**Crystals of space group Cm, with calculated mean nearest-neighbour distance and formation energy**

This entry gives mean nearest-neighbour distance and formation energy for 11 crystals of space group Cm. The values come from PBEsol calculations in CP2K. The column for mean atomic mass is not computed. It is taken from the chemical formula.

| crystal | mean nearest-neighbour distance (Å) | formation energy (eV/atom) | mean atomic mass (u) |
|---|---|---|---|
| Ti2TaNbAl8 | 2.72 | −0.36 | 48.8 |
| Al5CuPt | 2.60 | −0.34 | 56.2 |
| GePb6C | 2.60 | 0.45 | 166.0 |
| Pt3IrSi4 | 2.41 | −0.76 | 111.2 |
| Al3Ga2InP6 | 2.38 | −0.46 | 43.4 |
| NiPt3Si4 | 2.36 | −0.70 | 94.5 |
| Ge6SnC | 2.29 | 0.32 | 70.8 |
| AlGaIn2O6 | 1.95 | −2.01 | 42.2 |
| ZrHfTi2O8 | 1.95 | −3.34 | 41.1 |
| TaNbAl2O8 | 1.87 | −2.96 | 38.0 |
| Sc2TiSiO7 | 1.78 | −3.29 | 25.3 |

There is a tendency here. Crystals with a larger mean nearest-neighbour distance usually have a higher formation energy. An example that breaks the trend is Pt3IrSi4, whose mean nearest-neighbour distance of 2.41 Å is larger than the 2.29 Å of Ge6SnC, but whose formation energy of −0.76 eV/atom is lower than the 0.32 eV/atom of Ge6SnC. For formation energy, the top value is 0.45 eV/atom, for GePb6C. The bottom value is −3.34 eV/atom, for ZrHfTi2O8.